Here we give the densities of states near the Fermi level of 10 crystals that contain zinc. The values come from AM05 calculations in VASP. The mean atomic mass comes from the formula alone, not from the calculations.

```
crystal	structure	mean atomic mass (u)	DOS within 0.2 eV of the Fermi level (states/eV per atom)
Y3Zn2Ag	P4/mmm	84	0.96
Zn3Au	P-6m2	98	0.21
ZnAg	CsCl type	87	0.24
CaZn2Si2	P4/nmm	45	0.21
Y3Zn2Cu	P4/mmm	77	0.99
ZnNi	P4/mmm	62	0.30
ZnS	rock salt	49	0.23
Mn2ZnNi	P4/mmm	58	0.60
ZnGa4	P4/nbm	69	0.35
K2Zn2CO	P-6m2	39	0.25
```

For these crystals, the density of states near the Fermi level and the mean atomic mass do not seem to be related.